This table holds calculated band gap and surface energy for 10 films with (11-20) faces. The calculations used r2SCAN and were run in the unnamed plane-wave code.

```
crystal,crystal structure,film,band gap (eV),surface energy (J/m²)
MgZnSe2(11-20),R3m,16.6 Å,2.582,0.459
MgTe(11-20),NiAs type,8.4 Å,2.324,0.235
KBiS2(11-20),R-3m,10.4 Å,1.439,0.485
BaMg2As2(11-20),P-3m1,11.2 Å,1.426,0.756
Al2GaP3(11-20),P3m1,5.8 Å,0.738,1.059
K2PtC2(11-20),P-3m1,12.7 Å,0.425,0.464
LaY(11-20),R3m,7.4 Å,0.000,0.931
VMoN2(11-20),P-6m2,6.9 Å,0.000,2.634
AgSnBi(11-20),R-3m,9.0 Å,0.000,0.526
NbN(11-20),NiAs type,8.9 Å,0.000,2.826
```

At the top of the surface energy range is NbN(11-20) with 2.826 J/m², and at the bottom is MgTe(11-20) with 0.235 J/m². Crystals with a higher surface energy mostly have a smaller band gap. The tendency does not hold for Al2GaP3(11-20) and AgSnBi(11-20). With 1.059 J/m² against 0.526 J/m², Al2GaP3(11-20) has the higher surface energy, but its band gap, 0.738 eV, is larger than that of AgSnBi(11-20), 0.000 eV. I found a further exception in BaMg2As2(11-20) and K2PtC2(11-20). The surface energy of BaMg2As2(11-20) is higher (0.756 J/m² versus 0.464 J/m² for K2PtC2(11-20)), but its band gap is larger than that of K2PtC2(11-20) (1.426 eV versus 0.425 eV). MgZnSe2(11-20) and K2PtC2(11-20) have nearly the same surface energy (0.459 J/m² and 0.464 J/m²) but clearly different values of the band gap (2.582 eV and 0.425 eV). Crystals that contain magnesium (3 of them) average 0.483 J/m² in surface energy, while the others average 1.275 J/m².